The table below gives the minimum direct gaps of 11 crystals that contain nitrogen, as calculated with AM05 in VASP 6.6.1. All structures used here had first been relaxed with PBEsol. No calculation was needed for the mean atomic mass, since it follows from the formula.

| crystal | structure | mean atomic mass (u) | minimum direct gap (eV) |
|---|---|---|---|
| GeSn2N4 | P2_1/m | 52 | 0.6 |
| Sc3Al2InN6 | C2/m | 32 | 0.7 |
| AlGaIn2N4 | P2_1 | 48 | 0.9 |
| Ti3N2O3 | Cmc2_1 | 27 | 1.8 |
| GaN | zinc blende | 42 | 1.8 |
| Y3ScGa2N6 | Cm | 45 | 1.8 |
| Sr2IN | R-3m | 79 | 1.9 |
| TaNO | P2_1/c | 70 | 2.1 |
| ScAlInN3 | P3m1 | 38 | 2.2 |
| ScGaN2 | P3m1 | 36 | 2.3 |
| Al3InN4 | I4/mmm | 31 | 3.2 |

Within this table, the minimum direct gap gives no clear indication of the mean atomic mass. The minimum direct gap ranges from 0.6 eV for GeSn2N4 to 3.2 eV for Al3InN4.